## Computed volume per atom, formation energy and density of crystals that contain arsenic

Listed below are 11 crystals that contain arsenic. For each, the volume per atom, formation energy and density were calculated with PBEsol, using the unnamed code.

\begin{tabular}{lrrrr}
\hline
crystal & structure & volume per atom (Å³) & formation energy (eV/atom) & density (g/cm³) \\
\hline
ZrAsN2Cl & I-4m2 & 16.250 & -0.3634 & 4.7 \\
Ga2AsP & Pm & 21.338 & -0.3545 & 4.8 \\
LiGaAs & P6\_3/mmc & 16.851 & -0.3252 & 5.0 \\
In6SbAs3P2 & P31m & 28.149 & -0.1645 & 5.4 \\
Ga2InSbAs2 & Imm2 & 26.277 & -0.1832 & 5.5 \\
In3SbAs2 & P3m1 & 30.289 & -0.1322 & 5.6 \\
Al2In2SbAs2P & Cmmm & 21.140 & -0.0464 & 5.8 \\
Mg2Sb3AsO12 & Cmm2 & 10.861 & -1.7488 & 5.8 \\
In4SbAs2P & Cmmm & 23.201 & -0.0263 & 6.8 \\
SrHg2AsP & P4mm & 27.234 & -0.2844 & 7.3 \\
Mn3WAs2P2 & Pm & 13.395 & -0.4120 & 8.7 \\
\hline
\end{tabular}

The volume per atom and the formation energy tend to rise together. Where the volume per atom is larger, the formation energy is mostly higher too. SrHg2AsP and Al2In2SbAs2P go against this tendency. SrHg2AsP has the larger volume per atom of the two (27.234 Å³ against 21.140 Å³). Yet its formation energy is lower (−0.2844 eV/atom against −0.0464 eV/atom). Likewise, In6SbAs3P2 runs against the tendency when compared with In4SbAs2P. Its volume per atom of 28.149 Å³ is larger than the 23.201 Å³ of In4SbAs2P. Its formation energy of −0.1645 eV/atom is lower than the −0.0263 eV/atom of In4SbAs2P. The largest value of the volume per atom is 30.289 Å³, for In3SbAs2. The smallest is 10.861 Å³, for Mg2Sb3AsO12. A mean volume per atom of 25.811 Å³ holds for the 5 crystals that contain indium. The remaining crystals give a mean of 17.655 Å³.